## Maximum zone-centre phonon frequency without LO shift, minimum direct gap and minimum optical phonon frequency computed for a set of crystals of four elements

The table lists maximum zone-centre phonon frequency without LO shift, minimum direct gap and minimum optical phonon frequency for 9 crystals of four elements, calculated with r2SCAN in VASP 6.6.1. The mean atomic mass in the table comes from the formula of each crystal rather than from the calculations.

| crystal | structure | max. phonon at Γ, no LO shift (cm⁻¹) | minimum direct gap (eV) | min. optical phonon at Γ (cm⁻¹) | mean atomic mass (u) |
|---|---|---|---|---|---|
| InAgAsCl | P3m1 | 236 | 0.7 | 24.4 | 83.3 |
| RbPb2PBr2 | P-6m2 | 219 | 0.6 | 34.5 | 115.1 |
| AlGaIn2Sb4 | Amm2 | 305 | 0.2 | 35.2 | 101.7 |
| AlInSbP | P3m1 | 409 | 0.4 | 52.7 | 73.6 |
| CdPbTeS | R3m | 181 | 1.3 | 53.3 | 119.8 |
| Al4Sb2AsP | Pmm2 | 389 | 1.0 | 67.3 | 57.2 |
| MgBeSi2As4 | I-4 | 478 | 1.5 | 99.3 | 48.6 |
| SrAlGeH | P3m1 | 1307 | 1.6 | 121.1 | 47.1 |
| MgTiGaIr | F-43m | 341 | 1.4 | 154.3 | 83.5 |

Among these crystals, SrAlGeH has the largest minimum direct gap, 1.6 eV, and AlGaIn2Sb4 has the smallest, 0.2 eV. In most pairs of crystals, the one with the higher minimum optical phonon frequency also has the larger minimum direct gap. The comparison of AlGaIn2Sb4 with InAgAsCl runs against the tendency: the minimum optical phonon frequency of AlGaIn2Sb4 is higher (35.2 cm⁻¹ against 24.4 cm⁻¹), whereas its minimum direct gap is smaller (0.2 eV against 0.7 eV). For AlInSbP and CdPbTeS, the minimum optical phonon frequency is nearly equal (52.7 cm⁻¹ against 53.3 cm⁻¹), whereas the minimum direct gap differs markedly (0.4 eV against 1.3 eV).